Using CP2K 2026.2 and the PBE+D3(BJ) method, we computed the band gap and elastic constant C12 for 6 crystals that contain nitrogen, and the table gathers them in one place.

```
crystal	band gap (eV)	C12 (GPa)
GaIn2N3 (I-4m2)	0.00	60.6
Al2GaN3 (I-4m2)	3.24	47.1
InAlN2 (P-4m2)	1.13	55.0
ZnGeN2 (P-6m2)	0.00	268.2
In2PN (P-4m2)	0.00	44.5
B4PN3 (P-43m)	1.79	132.1
```

If we separate the 3 crystals that contain indium from the rest, the mean band gap comes to 0.38 eV for that group and 1.68 eV for the others. Among these crystals, no consistent link between the band gap and the elastic constant C12 stands out.